Below are 17 crystals of space group I-42m. For each one the band gap and volume per atom were calculated with PBEsol, using VASP.

```
crystal     band gap (eV)  volume per atom (Å³)
AlCd2AuSe4           0.15                  26.0
BaNbAl2O6            0.00                  10.5
AlCu2AgTe4           0.00                  26.9
GaAg2BiS4            0.58                  23.8
Ga4SbPN2             0.00                  17.0
Mg2GaCuTe4           0.90                  30.0
La2CrO6              2.29                  15.4
Cd2GeSnAs4           0.00                  26.6
La2WO6               4.03                  16.3
Zr4HF3               0.00                  15.0
Na2BeSnSe4           0.30                  26.1
La2MoO6              3.56                  16.2
Pd4Se3O              0.00                  18.4
ZnAu2SnS4            0.00                  22.1
BaNa2SiTe4           0.96                  33.9
InFe2AgTe4           0.00                  28.8
ZrHf3Se8             0.56                  23.1
```

In this table, knowing the volume per atom does not tell us much about the band gap. These calculations do not show whether all of these crystals can be made. Some exist only on paper.